**Point defects in crystals that contain aluminium, distance to the site's neighbours and substitution energy**

Calculated distance to the site's neighbours and substitution energy for 12 point defects in crystals that contain aluminium (r2SCAN, GPAW).

| crystal | crystal structure | defect | mean distance to neighbours (Å) | substitution energy (eV) |
|---|---|---|---|---|
| AlGaIn2As4 | P3m1 | Si-doped, cell of 32 atoms | 2.47 | 1.9 |
| Al6O | R-3m | F-doped, cell of 28 atoms | 1.96 | 1.6 |
| CsAl3 | I-4m2 | Sn-doped, cell of 24 atoms | 2.77 | -0.3 |
| Ti3Al | P6_3/mmc | In-doped, cell of 24 atoms | 2.91 | 0.5 |
| AlIn2Sb2As | P3m1 | Se-doped, cell of 24 atoms | 2.71 | -0.3 |
| Al5Cu | P-3m1 | Au-doped, cell of 24 atoms | 2.75 | -0.4 |
| Al5As4P | R3m | In-doped, cell of 30 atoms | 2.60 | 0.6 |
| GaAlAs2 | P2/m | Si-doped, cell of 32 atoms | 2.42 | 1.3 |
| Al5GaAs6 | Pmm2 | C-doped, cell of 24 atoms | 2.02 | 2.6 |
| AlPtMo6 | Pm-3 | Cu-doped, cell of 32 atoms | 2.75 | 1.3 |
| Li8AlGa3Rh4 | P-43m | Cd-doped, cell of 32 atoms | 2.69 | 1.0 |
| Al3As2P | I-4m2 | Sn-doped, cell of 30 atoms | 2.60 | 2.2 |

C-doped Al5GaAs6 has the highest substitution energy, at 2.6 eV. Au-doped Al5Cu has the lowest, at -0.4 eV. Where the substitution energy is higher, the distance to the site's neighbours tends to be smaller. Against the trend, In-doped Ti3Al has a distance to the site's neighbours of 2.91 Å, larger than the 2.75 Å of Au-doped Al5Cu, even though its substitution energy of 0.5 eV is higher than the -0.4 eV of Au-doped Al5Cu. Taking only the 4 crystals that contain gallium gives a mean substitution energy of 1.7 eV. All other entries give 0.7 eV.